### Computed maximum shift of a host atom and outward shift of the neighbours across antimony vacancies

For 9 antimony vacancies, the maximum shift of a host atom and outward shift of the neighbours shown below come from calculations with LDA, run in VASP 6.6.1.

```
crystal     crystal structure                                      defect  max. shift of a host atom (Å)  mean outward shift of neighbours (Å)
GaInSb2                  P3m1  Sb vacancy (site 1 of 6), cell of 35 atoms                          2.726                                -0.718
AlIn5Sb6                   Pm  Sb vacancy (site 3 of 6), cell of 23 atoms                          0.976                                -0.290
In6Sb2As3P               Pmm2  Sb vacancy (site 2 of 2), cell of 23 atoms                          0.968                                -0.321
GaAlSb2                  P3m1  Sb vacancy (site 1 of 6), cell of 35 atoms                          0.950                                -0.557
AlGa3Sb4                  R3m  Sb vacancy (site 3 of 4), cell of 31 atoms                          0.931                                -0.312
Al2Ga2SbP3                R3m                Sb vacancy, cell of 31 atoms                          0.496                                -0.299
HgPd2Sb               Heusler                Sb vacancy, cell of 31 atoms                          0.209                                 0.123
BaCa2Sb2                P-3m1                Sb vacancy, cell of 29 atoms                          0.129                                 0.022
In3Sb              Cu3Au type                Sb vacancy, cell of 31 atoms                          0.067                                -0.067
```

By and large, the larger the outward shift of the neighbours, the smaller the maximum shift of a host atom. The tendency has exceptions, among them the Sb vacancy in AlIn5Sb6 and the Sb vacancy in GaAlSb2. Although the outward shift of the neighbours of the Sb vacancy in AlIn5Sb6 is larger, at -0.290 Å against -0.557 Å, its maximum shift of a host atom is larger: 0.976 Å against 0.950 Å.

The 4 crystals that contain gallium have a mean outward shift of the neighbours of -0.472 Å, the others one of -0.107 Å. Looking at outward shift of the neighbours alone, the Sb vacancy in HgPd2Sb leads with 0.123 Å, and the Sb vacancy in GaInSb2 trails with -0.718 Å.